We calculated the shear modulus, lattice parameter a and Poisson's ratio of 8 crystals of space group P-6m2. The method was PBE+D3(BJ), and the program was Quantum ESPRESSO 7.5. The results are in the table.

| crystal | shear modulus (GPa) | a (Å) | Poisson's ratio |
|---|---|---|---|
| InBAsN | 25 | 3.483 | 0.328 |
| AlBSbN | 32 | 3.471 | 0.300 |
| InSe | 15 | 4.032 | 0.264 |
| AlBAsN | 46 | 3.257 | 0.260 |
| GaBAsN | 43 | 3.294 | 0.258 |
| GaInS2 | 18 | 3.726 | 0.256 |
| InTe | 14 | 4.321 | 0.255 |
| GeSiC2 | 55 | 3.160 | 0.243 |

The shear modulus was highest for GeSiC2 (55 GPa) and lowest for InTe (14 GPa). We sorted the table by lattice parameter a and then by shear modulus. The second order was the first one reversed. The mean shear modulus was 18 GPa for the 4 crystals that contain indium. It was 44 GPa for all other crystals.